# Calculated refractive index, Poisson's ratio and elastic constant C12 of crystals that contain selenium

This table covers 10 crystals that contain selenium. For each it gives refractive index, Poisson's ratio and elastic constant C12, as calculated with PBEsol using the unnamed plane-wave code.

<table>
<tr><th>crystal</th><th>structure</th><th>long-wavelength refractive index</th><th>Poisson's ratio</th><th>C12 (GPa)</th></tr>
<tr><td>Li3TaSe3S</td><td>R3m</td><td>1.836</td><td>0.27</td><td>4.7</td></tr>
<tr><td>Sr2CdSe2F2</td><td>P-4m2</td><td>2.232</td><td>0.28</td><td>24.2</td></tr>
<tr><td>Mg3Te2Se</td><td>I-4m2</td><td>2.325</td><td>0.36</td><td>24.6</td></tr>
<tr><td>Mg2AlCuSe4</td><td>I-42m</td><td>2.513</td><td>0.35</td><td>50.2</td></tr>
<tr><td>Zn2SeS</td><td>P-4m2</td><td>2.595</td><td>0.31</td><td>34.1</td></tr>
<tr><td>Zn4BeSe5</td><td>I-4</td><td>2.665</td><td>0.29</td><td>45.2</td></tr>
<tr><td>La2HSe2F</td><td>P-6m2</td><td>2.725</td><td>0.25</td><td>64.8</td></tr>
<tr><td>ZnAlPSe</td><td>R3m</td><td>2.792</td><td>0.29</td><td>50.8</td></tr>
<tr><td>Y2Se3</td><td>P-3m1</td><td>2.992</td><td>0.39</td><td>55.3</td></tr>
<tr><td>Th2SeN2</td><td>I4/mmm</td><td>3.013</td><td>0.35</td><td>58.9</td></tr>
</table>

At 64.8 GPa, the elastic constant C12 of La2HSe2F is the highest here. The elastic constant C12 of Li3TaSe3S, 4.7 GPa, is the lowest. Where the refractive index is higher, the elastic constant C12 is mostly higher as well. Compare Y2Se3 and La2HSe2F. The refractive index is higher for Y2Se3 (2.992) than for La2HSe2F (2.725). The elastic constant C12 is lower for Y2Se3 (55.3 GPa) than for La2HSe2F (64.8 GPa).